Here are 9 crystals of three elements. We calculated their maximum atomic spin moments with r2SCAN, using the unnamed plane-wave code. The structures weren't relaxed with the same method. That was done beforehand with PBE. The mean atomic mass is here for reference. It's fixed by the formula, not computed.

```
crystal                mean atomic mass (u)  max. spin moment of an atom (μB)
DyPtBi (half-Heusler)                   189                              4.84
EuOs4Sb12 (Im-3)                        140                              6.87
Fe7Co4Pt3 (P4/mmm)                       87                              3.34
VCrSe4 (Imma)                            70                              2.77
Fe4Co3Ni (Im-3m)                         57                              3.10
V2PBr (Amm2)                             53                              1.96
FePdB2 (I-4m2)                           46                              1.52
NaCrO2 (C2/m)                            27                              2.44
Ti11VO24 (Pmm2)                          27                              0.69
```

For the maximum atomic spin moment, the two ends are EuOs4Sb12 at 6.87 μB and Ti11VO24 at 0.69 μB. Put the maximum atomic spin moment next to the mean atomic mass. Mostly, when one goes up, so does the other. The trend isn't perfect. Compare NaCrO2 with FePdB2. Maximum atomic spin moment: 2.44 μB and 1.52 μB. Mean atomic mass: 27 u and 46 u. So NaCrO2 has the larger maximum atomic spin moment, but its mean atomic mass is lower. Mean maximum atomic spin moment: 1.81 μB for the 3 crystals that contain vanadium, 3.69 μB for the others.